Here we report calculated band gap, ionisation energy and electron affinity for 12 films with (110) faces that contain selenium. All values come from PBEsol calculations run in VASP.

\begin{tabular}{lrrrrr}
\hline
crystal & crystal structure & film & band gap (eV) & ionisation energy (eV) & electron affinity (eV) \\
\hline
TiSnSe4(110) & Imma & 5.2 Å & 0.4 & 5.6 & 5.16 \\
InAgSe2(110) & I-42d & 10.7 Å & 0.9 & 5.6 & 4.69 \\
GeSe2(110) & I-42d & 8.2 Å & 1.5 & 6.0 & 4.58 \\
HfCu2Se3(110) & C2/m & 11.2 Å & 0.7 & 5.3 & 4.57 \\
GaAgSe2(110) & I-42d & 8.4 Å & 1.4 & 5.7 & 4.27 \\
Pb2TeSe(110) & Pmc2\_1 & 9.5 Å & 0.4 & 4.5 & 4.10 \\
PbSe(110) & rock salt & 13.1 Å & 0.7 & 4.7 & 3.97 \\
ZnSe(110) & zinc blende & 10.1 Å & 1.8 & 5.7 & 3.88 \\
Pb5TeSe4(110) & C2/m & 8.2 Å & 0.9 & 4.7 & 3.75 \\
Zn3TeSe2(110) & – & 12 Å, Te at the surface & 1.4 & 5.1 & 3.70 \\
Rb2Se3(110) & Cmc2\_1 & 18.7 Å & 0.8 & 3.9 & 3.15 \\
SrSe(110) & rock salt & 19.7 Å & 1.7 & 4.1 & 2.45 \\
\hline
\end{tabular}

The ionisation energy ranges from 3.9 eV for Rb2Se3(110) to 6.0 eV for GeSe2(110). Broadly, where the electron affinity is larger, the ionisation energy is higher too. Compare HfCu2Se3(110) and ZnSe(110). HfCu2Se3(110) has the larger electron affinity, 4.57 eV against 3.88 eV, yet the ionisation energy of HfCu2Se3(110), at 5.3 eV, is lower than the 5.7 eV of ZnSe(110).